Films with (11-20) faces: electron affinity, band gap and mean nearest-neighbour distance

For 11 films with (11-20) faces, we calculated the electron affinity, band gap and mean nearest-neighbour distance with PBEsol, using VASP. The results are collected in the table below.

<table>
<tr><th>crystal</th><th>crystal structure</th><th>film</th><th>electron affinity (eV)</th><th>band gap (eV)</th><th>mean nearest-neighbour distance (Å)</th></tr>
<tr><td>Y2SO2(11-20)</td><td>P-3m1</td><td>3.8 Å</td><td>2.3</td><td>2.68</td><td>2.215</td></tr>
<tr><td>ZnCdSeS(11-20)</td><td>R3m</td><td>8.1 Å</td><td>4.1</td><td>1.76</td><td>2.362</td></tr>
<tr><td>BaS(11-20)</td><td>NiAs type</td><td>10.9 Å</td><td>2.3</td><td>1.69</td><td>3.052</td></tr>
<tr><td>GaIn4As3P2(11-20)</td><td>R3m</td><td>4.2 Å</td><td>3.7</td><td>1.61</td><td>2.484</td></tr>
<tr><td>Ca2IN(11-20)</td><td>R-3m</td><td>7.5 Å</td><td>2.1</td><td>1.39</td><td>2.506</td></tr>
<tr><td>YScAlN3(11-20)</td><td>P3m1</td><td>6.4 Å</td><td>2.1</td><td>1.35</td><td>2.004</td></tr>
<tr><td>In3SbAs2(11-20)</td><td>P3m1</td><td>8.8 Å</td><td>4.0</td><td>0.76</td><td>2.656</td></tr>
<tr><td>CdO(11-20)</td><td>wurtzite</td><td>7.2 Å</td><td>5.3</td><td>0.72</td><td>2.136</td></tr>
<tr><td>Al5Sb4As(11-20)</td><td>R3m</td><td>8.6 Å</td><td>4.3</td><td>0.69</td><td>2.597</td></tr>
<tr><td>GaBSb2(11-20)</td><td>R3m</td><td>8.0 Å</td><td>4.4</td><td>0.27</td><td>2.352</td></tr>
<tr><td>In2SbP(11-20)</td><td>R3m</td><td>6.6 Å</td><td>4.6</td><td>0.26</td><td>2.609</td></tr>
</table>

No clear tendency links the mean nearest-neighbour distance to the band gap in this table. The mean nearest-neighbour distance ranges from 2.004 Å for YScAlN3(11-20) to 3.052 Å for BaS(11-20). The mean nearest-neighbour distance barely separates ZnCdSeS(11-20) and GaBSb2(11-20), at 2.362 Å and 2.352 Å. The band gap does: 1.76 eV against 0.27 eV.